**The band gap and ionisation energy of sheets that contain oxygen**

The table below lists the calculated band gap and ionisation energy of 14 sheets that contain oxygen, obtained with r2SCAN+rVV10 in VASP. We used crystal structures relaxed earlier with PBE+D3(BJ).

```
crystal          form  band gap (eV)  ionisation energy (eV)
AlHO2        3 layers            5.2                   6.066
Li4I2O       3 layers            4.9                   6.274
As2O3        2 layers            3.9                   6.367
Mg4H2O5      2 layers            3.3                   3.884
Si2CO2       2 layers            3.2                   7.431
InBrO    single layer            2.9                   7.555
PbO          2 layers            2.7                   4.957
MgPbO2       2 layers            2.6                   4.544
MnC2O6   single layer            2.0                   8.883
SnO          3 layers            2.0                   5.290
BiIO         3 layers            1.9                   6.614
V2O5         2 layers            1.8                   9.195
WMoO4    single layer            1.3                   6.895
NbIBrO   single layer            1.1                   5.638
```

For these crystals, the band gap and the ionisation energy appear to vary independently of each other. At one end of the range sits V2O5, with an ionisation energy of 9.195 eV. At the other end is Mg4H2O5, with 3.884 eV.